### Computed lattice parameter a, Young's modulus and Poisson's ratio of crystals of space group Fm-3m

Let's start with the table. It holds the lattice parameter a, Young's modulus and Poisson's ratio of 7 crystals of space group Fm-3m, all computed with vdW-DF2 in SIESTA.

```
crystal   a (Å)  Young's modulus (GPa)  Poisson's ratio
RbKCd2F6   9.04                     63             0.32
RbKCa2F6   9.04                     69             0.27
RbKMg2F6   8.26                    110             0.23
Li3Cd      6.61                     21             0.37
Li3Ag      6.45                     25             0.37
Li3Zn      6.34                     22             0.35
Li3Au      6.33                     35             0.34
```

If we split the table, the 3 crystals that contain potassium average 0.27 in Poisson's ratio, and the others average 0.36. The Poisson's ratio and the Young's modulus mostly pull in opposite directions here. Where the Poisson's ratio is higher, the Young's modulus is usually lower. Not every pair fits. For Li3Ag the Poisson's ratio is 0.37 and for Li3Zn it is 0.35, so Li3Ag is ahead there. Its Young's modulus, however, is higher: 25 GPa for Li3Ag, 22 GPa for Li3Zn.